### Calculated work function and density of states near the Fermi level of films that contain zirconium

Below you will find 8 films that contain zirconium, together with their work function and density of states near the Fermi level. These numbers were calculated using CP2K and optB88-vdW. Note for beginners: the structures were not relaxed with the same method. That step was done beforehand with PBE.

| crystal | crystal structure | film | work function (eV) | DOS within 0.2 eV of the Fermi level (states/eV per atom) |
|---|---|---|---|---|
| ZrTa2N3(10-10) | P-62m | 4.6 Å | 5.15 | 0.52 |
| ZrTiSi4(110) | F222 | 6.4 Å | 4.18 | 0.53 |
| ZrHf2CN2(10-10) | P-3m1 | 5.6 Å | 4.11 | 0.50 |
| ZrTiSi2(010) | Pmc2_1 | 15.5 Å | 4.04 | 0.63 |
| ZrN(110) | rock salt | 11.4 Å | 3.14 | 0.43 |
| ZrHfGe2(100) | Pmmn | 6.0 Å | 4.22 | 0.75 |
| ZrNbN2(11-20) | P-6m2 | 9.2 Å | 4.07 | 0.56 |
| ZrC(001) | rock salt | 9.4 Å | 4.37 | 0.18 |

For these crystals, the work function and the density of states near the Fermi level do not appear to be related in any clear way. The largest work function in this table is that of ZrTa2N3(10-10), 5.15 eV, while the smallest is that of ZrN(110), 3.14 eV.